Computed band gaps for crystals that contain bromine

Listed here are 8 crystals that contain bromine with their band gaps, calculated with LAK in VASP. The structures used here had been relaxed with PBE+D3(BJ). The mean atomic mass follows directly from the formula and was not calculated.

\begin{tabular}{lrr}
\hline
crystal & band gap (eV) & mean atomic mass (u) \\
\hline
WMoP2Br2 (P-6m2) & 0.00 & 84 \\
ScNbBr2N2 (Pmm2) & 1.31 & 54 \\
Cd2AsBr (R3m) & 0.00 & 95 \\
NbPBr (P-6m2) & 0.00 & 68 \\
VSbAs2Br2 (P-6m2) & 0.00 & 80 \\
Bi2S2BrCl (Pmn2\_1) & 2.47 & 100 \\
BiSBr (Pnma) & 2.54 & 107 \\
Bi4S4BrCl3 (Pm) & 2.41 & 96 \\
\hline
\end{tabular}

The mean atomic mass and the band gap tend to rise together. The tendency does not hold for WMoP2Br2 and ScNbBr2N2. Although the mean atomic mass of WMoP2Br2 is higher (84 u against 54 u), its band gap is smaller (0.00 eV against 1.31 eV). The mean atomic mass of Cd2AsBr (95 u) is close to that of Bi4S4BrCl3 (96 u). The band gap, however, is 0.00 eV for Cd2AsBr and 2.41 eV for Bi4S4BrCl3.